CP2K was used with PBE to calculate ionisation energy and electron affinity. The calculations cover 14 films with (010) faces that contain oxygen. The table below gives the results. The calculations start from structures that had already been relaxed with PBEsol.

```
crystal         crystal structure                   film  ionisation energy (eV)  electron affinity (eV)
SrTaNO2(010)               Pmc2_1                  5.7 Å                     3.6                    0.81
LaY3O6(010)                    Cm                  7.3 Å                     4.0                    1.29
LaYO3(010)                   C2/m                  7.6 Å                     4.1                    1.30
KY2AgO4(010)                 C2/m                  6.8 Å                     4.0                    1.40
HfO2(010)                  P2_1/c                  7.8 Å                     3.7                    1.73
ZrHfO4(010)                P2_1/m                  3.4 Å                     7.4                    3.05
Li2TaNbO6(010)               Amm2                  6.6 Å                     7.9                    3.88
MgZnCdO3(010)                  Cm                  8.3 Å                     5.6                    4.26
Zn2SO(010)                     Cm                 15.6 Å                     6.1                    4.29
Ta2O5(010)                   Pmmn                 19.5 Å                     5.6                    4.59
Ge2N2O(010)                Cmc2_1                  5.8 Å                     6.4                    4.65
TiVO4(010)                   Cmmm                  6.5 Å                     5.4                    5.32
TiO2(010)                    Pbca                  9.2 Å                     8.0                    5.38
GeSnO4(010)                     –  7 Å, O at the surface                     7.3                    6.32
```

The ionisation energy ranges from 3.6 eV for SrTaNO2(010) to 8.0 eV for TiO2(010). Sorting by electron affinity gives a rough picture of the ionisation energy. Crystals with a larger electron affinity mostly also have a higher ionisation energy.

The tendency does not hold for every pair. For TiVO4(010), the electron affinity is larger than for ZrHfO4(010) (5.32 eV and 3.05 eV), but the ionisation energy is lower (5.4 eV and 7.4 eV). The comparison of Ta2O5(010) with Li2TaNbO6(010) gives another exception. Ta2O5(010) reaches the larger electron affinity of the two, with 4.59 eV for Ta2O5(010) and 3.88 eV for Li2TaNbO6(010). For ionisation energy, the value of Ta2O5(010) is lower, with 5.6 eV for Ta2O5(010) and 7.9 eV for Li2TaNbO6(010). Of the crystals in the table, 3 contain yttrium. Their mean ionisation energy is 4.0 eV. For the rest the mean is 6.1 eV.